## The change in volume per atom, density of states near the Fermi level and distance to the site's neighbours of point defects in crystals that contain carbon

The entries of the following table give the change in volume per atom, density of states near the Fermi level and distance to the site's neighbours of 10 point defects in crystals that contain carbon, as computed with r2SCAN in VASP.

| crystal | crystal structure | defect | change in volume (%) | DOS within 0.4 eV of the Fermi level (states/eV per atom) | mean distance to neighbours (Å) |
|---|---|---|---|---|---|
| AlW3C2 | P6_3/mmc | 16.7% Cr | -2.7 | 0.650 | 1.921 |
| Ti2C | Fd-3m | 6.25% S | 1.6 | 0.559 | 2.301 |
| TaVC2 | P4/mmm | 12.5% W | 0.8 | 0.466 | 2.195 |
| Nb2SnC | P6_3/mmc | 12.5% Sb | 0.2 | 0.463 | 3.118 |
| TiWC | P3m1 | Mg-doped, cell of 27 atoms | 0.4 | 0.396 | 2.221 |
| Ta2NbC3 | P-3m1 | P-doped, cell of 24 atoms | 3.8 | 0.325 | 2.426 |
| Ti2CS | P6_3/mmc | Hf-doped, cell of 32 atoms | 1.3 | 0.303 | 2.231 |
| ZrHfCN | P3m1 | Mo-doped, cell of 36 atoms | -1.0 | 0.285 | 2.255 |
| Ta4AlC3 | P6_3/mmc | 25% Hg | 1.0 | 0.280 | 3.083 |
| TiC | rock salt | N-doped, cell of 32 atoms | -0.4 | 0.144 | 2.163 |

At 0.650 states/eV per atom, the density of states near the Fermi level of AlW3C2 with 16.7% Cr is highest among these crystals, and at 0.144 states/eV per atom, that of N-doped TiC is lowest. Neither a rising nor a falling tendency of the density of states near the Fermi level with the distance to the site's neighbours can be made out in these data. TaVC2 with 12.5% W and N-doped TiC have almost the same distance to the site's neighbours, 2.195 Å and 2.163 Å, yet their values of the density of states near the Fermi level differ clearly, at 0.466 states/eV per atom and 0.144 states/eV per atom.